### Calculated work function and density of states near the Fermi level for films with (001) faces

The table lists the work function and density of states near the Fermi level of 11 films with (001) faces, all calculated with r2SCAN+rVV10 in VASP. The structures come from an earlier relaxation with PBE.

```
crystal        crystal structure    film  work function (eV)  DOS within 0.2 eV of the Fermi level (states/eV per atom)
AlPt(001)                  P2_13   7.4 Å               4.648                                                      0.325
Al2Cu(001)                  C2/m   9.0 Å               4.222                                                      0.325
V2Cl(001)                   C222   5.7 Å               4.695                                                      2.220
SrSi(001)                   Cmcm   6.1 Å               3.112                                                      1.053
Fe(001)                      bcc  15.6 Å               3.875                                                      0.649
NiB(001)                    Cmcm   8.9 Å               5.285                                                      0.288
Ta2NbSi6(001)               C222  19.8 Å               4.258                                                      0.544
MgPb(001)                   C2/m   5.4 Å               4.050                                                      0.553
Zr2HfCN2(001)               Immm  19.6 Å               2.419                                                      0.300
CoWP(001)                   Pnma   6.7 Å               4.375                                                      0.611
Fe4Co(001)                I4/mmm  14.3 Å               3.797                                                      0.717
```

The work function ranges from 2.419 eV for Zr2HfCN2(001) to 5.285 eV for NiB(001). Knowing the work function of a crystal in this table tells us little about its density of states near the Fermi level. AlPt(001) and V2Cl(001) have nearly the same work function, 4.648 eV and 4.695 eV, yet their density of states near the Fermi level differs clearly: 0.325 states/eV per atom against 2.220 states/eV per atom.